The mean nearest-neighbour distance, density and maximum atomic spin moment shown below were not measured but calculated, with PBEsol in VASP 6.6.1, for 11 crystals that contain fluorine. The mean atomic mass in the table is not a result of the calculations. It follows directly from the chemical formula.

| crystal | structure | mean nearest-neighbour distance (Å) | density (g/cm³) | mean atomic mass (u) | max. spin moment of an atom (μB) |
|---|---|---|---|---|---|
| CrIn2F4 | I4/mmm | 2.230 | 5.1 | 51 | 3.345 |
| Na2MnAgF6 | Fm-3m | 2.172 | 3.6 | 32 | 3.766 |
| KNa2CoF6 | Fm-3m | 2.186 | 2.7 | 26 | 3.105 |
| CaFeF4 | I4/mcm | 2.054 | 3.8 | 29 | 3.643 |
| Mg3CoF8 | Cmmm | 1.988 | 3.6 | 24 | 2.684 |
| Na2CrPdF7 | Imma | 2.031 | 3.9 | 31 | 2.665 |
| Rb2KFeF6 | Fm-3m | 2.236 | 3.6 | 38 | 4.149 |
| Li2MnF6 | P4_2/mnm | 1.857 | 3.3 | 20 | 2.700 |
| VCrF6 | R-3 | 1.918 | 3.8 | 27 | 2.907 |
| RbFeF3 | cubic perovskite | 2.238 | 4.7 | 40 | 3.545 |
| Li2MnF6 | P-42_1m | 1.810 | 3.0 | 20 | 2.931 |

If we sort the table by density, CrIn2F4 comes out on top with 5.1 g/cm³, and KNa2CoF6 sits at the bottom with 2.7 g/cm³. There is a clear trend between the mean atomic mass and the density. On the whole, the crystals with a higher mean atomic mass also show a higher density. Not every pair follows the trend, however. Na2MnAgF6 has a higher mean atomic mass than VCrF6, with 32 u compared with 27 u, but its density of 3.6 g/cm³ is lower than the 3.8 g/cm³ of VCrF6. Why is Na2MnAgF6 less dense than VCrF6 even though its atoms are heavier? Density is the mean atomic mass divided by the volume per atom, and each atom of Na2MnAgF6 occupies 14.8 Å³, against 11.9 Å³ in VCrF6. The larger volume per atom accounts for the lower density. It can also help to split the table into groups. The 3 crystals that contain chromium have a mean density of 4.3 g/cm³, while the rest have a mean of 3.5 g/cm³. We should add that calculations alone do not show whether all of these crystals can be made. Several of them are so far purely theoretical.